**Table of distance to the site's neighbours and substitution energy for point defects in crystals that contain selenium**

Calculations with PET-OMAD-S in UPET gave distance to the site's neighbours and substitution energy for 17 point defects in crystals that contain selenium, as tabulated below.

| crystal | crystal structure | defect | mean distance to neighbours (Å) | substitution energy (eV) |
|---|---|---|---|---|
| GeSe | – | C-doped, sheet, cell of 32 atoms | 1.98 | 3.63 |
| Zn3SeS2 | Imm2 | Al-doped, cell of 30 atoms | 2.35 | 0.09 |
| TlMo6Se8 | R-3 | S-doped, cell of 30 atoms | 2.37 | -0.51 |
| NiTeSe | P3m1 | Cl-doped, cell of 27 atoms | 2.38 | -0.22 |
| ZnCu2SiSe4 | I-4 | Al-doped, cell of 32 atoms | 2.42 | 0.14 |
| WSe2 | – | P-doped, sheet, cell of 36 atoms | 2.44 | 0.77 |
| PdSe2 | Pa-3 | As-doped, cell of 24 atoms | 2.51 | -0.18 |
| Ni3Se4 | C2/m | Br-doped, cell of 28 atoms | 2.53 | 0.30 |
| Al2CdSe4 | I4_1/amd | Ag-doped, cell of 28 atoms | 2.55 | 1.16 |
| PtSe2 | – | Sb-doped, sheet, cell of 36 atoms | 2.68 | 0.39 |
| Cd3Se2S | P-3m1 | Ga-doped, cell of 24 atoms | 2.70 | 0.15 |
| TiSeS | – | Te-doped, sheet, cell of 36 atoms | 2.75 | 0.99 |
| Ge2SnTe2Se | P3m1 | As-doped, cell of 24 atoms | 2.83 | 0.73 |
| Sn4Pb2Se3S3 | Pm | P-doped, cell of 24 atoms | 2.84 | 1.03 |
| HfSeS | – | I-doped, sheet, cell of 27 atoms | 2.98 | 0.18 |
| Cd3TeSe2 | P-3m1 | Bi-doped, cell of 24 atoms | 3.05 | 0.93 |
| Ta2Se8I | I422 | Cl-doped, cell of 44 atoms | 3.06 | -0.29 |

Knowing substitution energy gives no clear indication of distance to the site's neighbours for these crystals. Values of distance to the site's neighbours range from 1.98 Å for C-doped GeSe to 3.06 Å for Cl-doped Ta2Se8I.